Phosphorus-doped crystals: distance to the site's neighbours, density of states near the Fermi level and substitution energy

For 8 phosphorus-doped crystals, unnamed-code calculations at the r2SCAN+rVV10 level give the distance to the site's neighbours, density of states near the Fermi level and substitution energy shown below.

<table>
<tr><th>crystal</th><th>crystal structure</th><th>defect</th><th>mean distance to neighbours (Å)</th><th>DOS within 0.4 eV of the Fermi level (states/eV per atom)</th><th>substitution energy (eV)</th></tr>
<tr><td>SnO</td><td>P4/nmm</td><td>P-doped, cell of 32 atoms</td><td>2.486</td><td>0.10</td><td>5.197</td></tr>
<tr><td>In2Te3</td><td>R-3m</td><td>P-doped, cell of 35 atoms</td><td>3.044</td><td>0.14</td><td>0.998</td></tr>
<tr><td>Y4HfN5</td><td>I4/m</td><td>P-doped, cell of 30 atoms</td><td>2.564</td><td>0.14</td><td>2.411</td></tr>
<tr><td>NbMo3C2N2</td><td>P3m1</td><td>P-doped, cell of 32 atoms</td><td>2.332</td><td>0.29</td><td>0.323</td></tr>
<tr><td>Ge2Sb2Te5</td><td>P-3m1</td><td>P-doped, cell of 36 atoms</td><td>2.634</td><td>0.32</td><td>1.102</td></tr>
<tr><td>TaS2</td><td>R3m</td><td>P-doped, cell of 24 atoms</td><td>2.454</td><td>0.48</td><td>2.093</td></tr>
<tr><td>Ti2Te2C</td><td>I4/mmm</td><td>P-doped, cell of 25 atoms</td><td>2.463</td><td>0.53</td><td>0.354</td></tr>
<tr><td>Ni2B</td><td>I4/mcm</td><td>P-doped, cell of 24 atoms</td><td>2.206</td><td>0.60</td><td>-0.081</td></tr>
</table>

Of all entries, P-doped Ni2B has the highest density of states near the Fermi level (0.60 states/eV per atom) and P-doped SnO the lowest (0.10 states/eV per atom). The substitution energy is mostly lower where the density of states near the Fermi level is higher. Against this tendency, the density of states near the Fermi level of P-doped TaS2 exceeds that of P-doped In2Te3 (0.48 states/eV per atom against 0.14 states/eV per atom), while its substitution energy is higher: 2.093 eV against 0.998 eV. The energies given are for neutral defects and for atoms exchanged with the pure elements.